Computed volume per atom and band gap for crystals that contain chlorine

Using PBEsol in SIESTA, we calculated the volume per atom and band gap of 10 crystals that contain chlorine, and the results are collected in the table below. The mean atomic mass in the table is not a calculated result, but follows directly from each formula.

| crystal | volume per atom (Å³) | mean atomic mass (u) | band gap (eV) |
|---|---|---|---|
| K2MoCl6 (Fm-3m) | 25.317 | 43.0 | 0.00 |
| K2PbClF6 (Fm-3m) | 20.840 | 43.5 | 0.00 |
| Co4AsC2Cl (P-6m2) | 10.731 | 46.3 | 0.00 |
| K2WCl6 (Fm-3m) | 25.254 | 52.7 | 0.00 |
| SrCl2 (rutile) | 32.557 | 52.8 | 5.50 |
| Cs2GeCl6 (Fm-3m) | 29.044 | 61.2 | 1.81 |
| Rb2LaAgCl6 (Fm-3m) | 31.679 | 63.0 | 3.54 |
| Cs2AgSbCl6 (Fm-3m) | 29.871 | 70.8 | 1.17 |
| AgCl (wurtzite) | 26.128 | 71.7 | 1.37 |
| Bi2SeCl2O (P-4m2) | 22.807 | 97.3 | 0.80 |

The 3 crystals that contain potassium have a mean band gap of 0.00 eV, against 2.03 eV for the rest. A larger band gap tends to go with a larger volume per atom in this table. One pair that breaks the pattern is Bi2SeCl2O and K2MoCl6. Although Bi2SeCl2O has a larger band gap (0.80 eV, compared with 0.00 eV for K2MoCl6), its volume per atom is smaller (22.807 Å³, compared with 25.317 Å³).